Here 10 films with (11-20) faces are set side by side by their surface energy and band gap. Every value was computed with r2SCAN+rVV10 using the unnamed code.

```
crystal             crystal structure    film  surface energy (J/m²)  band gap (eV)
Cs2TiBr3Cl3(11-20)                R3m  11.1 Å                    0.2            1.9
Pb5Te3Se2(11-20)                 R-3m   4.5 Å                    0.3            1.5
Al2PN(11-20)                     P3m1   8.7 Å                    0.5            1.5
ZnInAsTe(11-20)                   R3m  10.7 Å                    0.6            1.1
LiNiSO(11-20)                    P3m1   4.5 Å                    1.0            0.0
LiTaO3(11-20)                     R3c  10.4 Å                    1.6            4.0
Co2NiSi6(11-20)                 P-3m1   7.5 Å                    2.1            0.0
NaCoO2(11-20)                    R-3m   7.2 Å                    2.3            0.4
WSiC2(11-20)                     P3m1   6.2 Å                    2.4            0.0
NbN(11-20)                    WC type   8.8 Å                    3.5            0.0
```

There is a general trend linking the two properties. Crystals whose band gap is larger mostly have a surface energy that is lower. Not every crystal follows suit. Although LiTaO3(11-20) exceeds Pb5Te3Se2(11-20) in band gap, with 4.0 eV against 1.5 eV, its surface energy of 1.6 J/m² is higher than that of Pb5Te3Se2(11-20), which is 0.3 J/m².